Density and lattice parameter a in a set of crystals of space group Fm-3m that contain oxygen

The following table holds calculated values. It gives the density and lattice parameter a for 7 crystals of space group Fm-3m that contain oxygen. The calculations used PBE in VASP.

```
crystal    density (g/cm³)   a (Å)
Ba2ZrHfO6            7.082  8.4371
Ca6SnPbO2            4.320  9.7261
Ca2ZrHfO6            5.300  8.2363
K2NbVO6              4.358  7.8552
Sr2ZrHfO6            6.254  8.3134
CoPb2TeO6            8.782  8.0778
K2TaVO6              5.557  7.8590
```

Sorting these crystals by density gives no clear pattern in the lattice parameter a. The highest density belongs to CoPb2TeO6. The lowest density belongs to Ca6SnPbO2.